## Calculated surface energy, ionisation energy and minimum direct gap of films that contain copper

For 12 films that contain copper, we calculated the surface energy, ionisation energy and minimum direct gap with r2SCAN as implemented in VASP.

```
crystal	crystal structure	film	surface energy (J/m²)	ionisation energy (eV)	minimum direct gap (eV)
CuCl(110)	zinc blende	9.4 Å	0.07	5.35	1.46
TlCuSe2(110)	I-42d	6.2 Å	0.35	5.08	0.32
Cu2SiSe3(010)	Cc	17.4 Å	0.39	5.20	0.91
In2CuAsSe2(100)	I-4m2	4.2 Å	0.39	4.90	0.74
CuAgS(010)	Cmcm	13.4 Å	0.44	4.92	0.93
CuInS2(110)	I-42d	7.8 Å	0.52	5.20	0.97
GaCuS2(110)	I-42d	7.5 Å	0.55	5.47	1.78
LaCuSO(100)	P4/nmm	3.9 Å	0.83	4.27	1.58
CaCuSb(11-20)	P6_3/mmc	6.6 Å	0.97	4.29	0.74
Cu2O(111)	Pn-3m	12.1 Å	0.98	4.79	0.66
ScInCu2O4(11-20)	P-3m1	6.5 Å	1.08	4.55	0.87
ScGaCu2O4(11-20)	P-3m1	4.6 Å	1.21	4.35	1.16
```

- GaCuS2(110) shows the highest ionisation energy, 5.47 eV. At the other end, LaCuSO(100) has the lowest ionisation energy, 4.27 eV.
- On the whole, the ionisation energy and the surface energy move in opposite directions, with a higher ionisation energy mostly matching a lower surface energy.
- The tendency does not hold for GaCuS2(110) and TlCuSe2(110). Although GaCuS2(110) has a higher ionisation energy, 5.47 eV compared with 5.08 eV, its surface energy of 0.55 J/m² is higher than the 0.35 J/m² of TlCuSe2(110).
- Another counterexample is ScInCu2O4(11-20). Although its ionisation energy (4.55 eV) is higher than that of LaCuSO(100) (4.27 eV), its surface energy (1.08 J/m²) is higher than that of LaCuSO(100) (0.83 J/m²).
- The 4 crystals that contain oxygen have a mean ionisation energy of 4.49 eV, compared with 5.05 eV for the others.